# Calculated work function and density of states near the Fermi level of films with (10-10) faces

Calculations with PBE in Quantum ESPRESSO gave the work function and density of states near the Fermi level listed here for 11 films with (10-10) faces. Geometries were taken from a prior relaxation with PBEsol.

| crystal | crystal structure | film | work function (eV) | DOS within 0.2 eV of the Fermi level (states/eV per atom) |
|---|---|---|---|---|
| Ti3Nb(10-10) | – | 10 Å, Nb at the surface | 4.7 | 1.69 |
| BaCaMg4(10-10) | – | 11 Å, Ba at the surface | 2.5 | 0.90 |
| VP(10-10) | NiAs type | 10.7 Å | 4.7 | 0.87 |
| Ta2GaC(10-10) | – | 8 Å, Ga at the surface | 4.3 | 0.58 |
| Ni3P2Te4(10-10) | – | 10 Å, P at the surface | 4.9 | 0.50 |
| TaVC2(10-10) | R-3m | 5.3 Å | 4.3 | 0.49 |
| ZnNiTe2(10-10) | P-3m1 | 7.3 Å | 4.7 | 0.48 |
| Ni3Te4I2(10-10) | – | 10 Å, I at the surface | 4.8 | 0.46 |
| AgAu2Sn(10-10) | – | 8 Å, Ag at the surface | 4.4 | 0.41 |
| TaN(10-10) | – | 8 Å, Ta at the surface | 4.3 | 0.37 |
| LiTiS2(10-10) | P-3m1 | 11.7 Å | 4.6 | 0.37 |

The work function and the density of states near the Fermi level show no clear relation in this table.